Electron affinity, band gap and ionisation energy calculated for films with (010) faces that contain germanium

The following table gives the electron affinity, band gap and ionisation energy of 8 films with (010) faces that contain germanium, as calculated in SIESTA with LDA. The crystal structures had been relaxed with PBE before these calculations were run.

```
crystal	crystal structure	film	electron affinity (eV)	band gap (eV)	ionisation energy (eV)
Si3Ge(010)	Imm2	12.9 Å, H-capped	4.0	0.51	4.55
Si5Ge(010)	Imm2	11.7 Å, H-capped	3.8	0.90	4.68
Si2Ge2SnC(010)	Cm	7.4 Å	4.5	0.26	4.71
GeSn(010)	P2_1/m	4.4 Å, H-capped	3.6	1.44	4.99
Si7Ge(010)	Cmm2	4.7 Å, H-capped	4.2	1.03	5.21
K2Au2GeSe4(010)	Fddd	7.0 Å	3.4	1.86	5.31
Si2GeN4(010)	P2_1/m	7.5 Å	5.2	0.83	6.00
Ge2SiN4(010)	P2_1/m	4.6 Å	5.7	0.46	6.17
```

In most cases, a larger electron affinity goes together with a smaller band gap. Comparing Si7Ge(010) with Si3Ge(010) shows an exception. The electron affinity of Si7Ge(010) is larger (4.2 eV against 4.0 eV), while its band gap is larger (1.03 eV against 0.51 eV). The band gap ranges from 0.26 eV for Si2Ge2SnC(010) to 1.86 eV for K2Au2GeSe4(010).